### Density, band gap and volume per atom of crystals of space group C2/m that contain oxygen

We ran PBEsol calculations in CP2K 2026.2 for 16 crystals of space group C2/m that contain oxygen and report their density, band gap and volume per atom in the following table. The mean atomic mass is listed for reference and follows from the formula, not from any calculation.

| crystal | density (g/cm³) | mean atomic mass (u) | band gap (eV) | volume per atom (Å³) |
|---|---|---|---|---|
| TaPb2BiO6 | 9.8 | 90.03 | 1.649 | 15.242 |
| Ta6O13 | 8.6 | 68.09 | 0.000 | 13.172 |
| Hf2SiGeO8 | 7.7 | 48.81 | 1.484 | 10.567 |
| HfSn3O8 | 7.3 | 55.22 | 1.471 | 12.588 |
| Sr2HfSnO6 | 7.0 | 56.84 | 3.872 | 13.498 |
| Pb2SO5 | 6.8 | 65.81 | 2.856 | 16.132 |
| TiRuSb2O6 | 6.6 | 48.85 | 0.000 | 12.373 |
| Sr2ZrSnO6 | 5.8 | 48.12 | 3.708 | 13.758 |
| Sr2TiSnO6 | 5.7 | 43.78 | 2.812 | 12.731 |
| W2S3O3 | 5.2 | 63.98 | 0.000 | 20.378 |
| Zr3SiO8 | 5.2 | 35.81 | 2.273 | 11.511 |
| NbO2 | 5.1 | 41.63 | 0.000 | 13.510 |
| ScAlCu2O4 | 4.8 | 32.88 | 1.868 | 11.396 |
| NaTi2BiO6 | 4.5 | 42.37 | 2.955 | 15.475 |
| Ti3SiO8 | 4.2 | 24.97 | 1.409 | 9.772 |
| Sc2O3 | 3.8 | 27.58 | 3.760 | 11.917 |

In this table, the mean atomic mass and the band gap show no clear relation. Down one group (Sr2TiSnO6 2.812 eV, Sr2ZrSnO6 3.708 eV, Sr2HfSnO6 3.872 eV), the band gap increases without exception. Compare Hf2SiGeO8 (mean atomic mass 48.81 u, band gap 1.484 eV) with Sr2ZrSnO6 (mean atomic mass 48.12 u, band gap 3.708 eV): close in the first, clearly apart in the second. The 3 crystals that contain strontium have a mean band gap of 3.464 eV, the others one of 1.517 eV.

With PBEsol, calculated band gaps usually come out smaller than measured values. These results say nothing about whether every crystal listed can actually be made. Some of them exist only on paper.